### Crystals of two elements: volumes per atom

Below you'll find volumes per atom of 14 crystals of two elements, as calculated with r2SCAN in the unnamed plane-wave code. Keep in mind that the mean atomic mass is simply worked out from the formula.

```
crystal             mean atomic mass (u)  volume per atom (Å³)
BN (I-4m2)                          12.4                   5.9
SiO2 (Cmme)                         20.0                  17.4
SiO2 (I-42d)                        20.0                  14.9
SiO2 (P6_322)                       20.0                  15.9
SiC (P1)                            20.0                  10.3
CuO (Cccm)                          39.8                  10.9
HBr (Cmc2_1)                        40.5                  24.0
ZnS (R3m)                           48.7                  19.6
MoS2 (P6_3/mmc)                     53.4                  19.0
SnO (wurtzite)                      67.4                  21.7
CdS (I-4m2)                         72.2                  24.6
TiTe2 (CdI2 type)                  101.0                  28.8
CsI (NiAs type)                    129.9                  58.9
TiPt3 (Cu3Au type)                 158.3                  15.1
```

There is a tendency for mean atomic mass and volume per atom to rise together: where the mean atomic mass is higher, the volume per atom is usually larger too. Against the tendency, TiPt3 and HBr stand the other way round in volume per atom: TiPt3 has the higher mean atomic mass (158.3 u vs. 40.5 u), but a volume per atom of 15.1 Å³, which is smaller than 24.0 Å³. CsI has the largest volume per atom here (58.9 Å³), and BN the smallest (5.9 Å³).